**Calculated Fermi velocity and density of states near the Fermi level of crystals of three elements**

The table collects calculated Fermi velocity and density of states near the Fermi level for 8 crystals of three elements. The method was PBE, and the program FLEUR MaX-R8.1. The geometries were not relaxed with the method used here but beforehand with PBEsol. The mean atomic mass is not a result of the calculations. It follows directly from the chemical formula.

| crystal | mean Fermi velocity (×10⁵ m/s) | DOS within 0.2 eV of the Fermi level (states/eV per atom) | mean atomic mass (u) |
|---|---|---|---|
| Ag2AuSn (Heusler) | 11.10 | 0.277 | 132.85 |
| HfTaC2 (P-3m1) | 6.16 | 0.285 | 95.87 |
| ZrTaGe2 (R-3m) | 4.51 | 0.533 | 104.36 |
| HfAlC2 (P-6m2) | 4.11 | 0.615 | 57.37 |
| HfCo2W (P4/mmm) | 3.02 | 0.946 | 120.05 |
| CoAuB2 (Amm2) | 2.95 | 0.456 | 69.38 |
| TiNbCo2 (P4/mmm) | 2.84 | 1.032 | 64.66 |
| VCrBi2 (P-3m1) | 2.49 | 0.853 | 130.22 |

There is a tendency for density of states near the Fermi level and Fermi velocity to run in opposite directions: a higher density of states near the Fermi level generally comes with a lower Fermi velocity. An exception is HfAlC2: its density of states near the Fermi level is higher than that of CoAuB2 (0.615 states/eV per atom against 0.456 states/eV per atom), yet its Fermi velocity is higher (4.11 ×10⁵ m/s against 2.95 ×10⁵ m/s).